# Results for crystals that contain nitrogen: bulk modulus, shear modulus and transverse speed of sound

In this table you will find 9 crystals that contain nitrogen. I computed their bulk modulus, shear modulus and transverse speed of sound with PET-OMat-S, running UPET.

| crystal | bulk modulus (GPa) | shear modulus (GPa) | transverse speed of sound (km/s) |
|---|---|---|---|
| RhRu3N (Pm-3m) | 275.1 | 145.8 | 3.6 |
| Ti8CN7 (Cmmm) | 274.0 | 163.9 | 5.6 |
| GaBN2 (R3m) | 226.6 | 121.2 | 4.9 |
| Y3Sc2InN6 (P2/m) | 160.4 | 108.0 | 4.4 |
| MnMoN (P2/c) | 159.7 | 88.7 | 3.3 |
| GaBPN (P3m1) | 148.4 | 113.2 | 5.1 |
| Y4Sc2InBN8 (Pm) | 114.7 | 52.5 | 3.2 |
| Ga3InAsN3 (P3m1) | 107.2 | 52.6 | 3.0 |
| Ca3GeN (Pm-3m) | 53.5 | 37.1 | 3.5 |

The transverse speed of sound ranges from 3.0 km/s for Ga3InAsN3 up to 5.6 km/s for Ti8CN7. Broadly, I see shear modulus and transverse speed of sound rising and falling together here, in the sense that a higher shear modulus tends to come with a higher transverse speed of sound. I would point to RhRu3N and GaBPN as a case that goes against this. Although RhRu3N has the higher shear modulus (145.8 GPa, compared with 113.2 GPa), its transverse speed of sound (3.6 km/s) is lower than that of GaBPN (5.1 km/s). Ga3InAsN3 and Ca3GeN break the tendency too. I get a higher shear modulus for Ga3InAsN3 (52.6 GPa, compared with 37.1 GPa for Ca3GeN), but the transverse speed of sound of Ga3InAsN3 is lower, at 3.0 km/s compared with 3.5 km/s.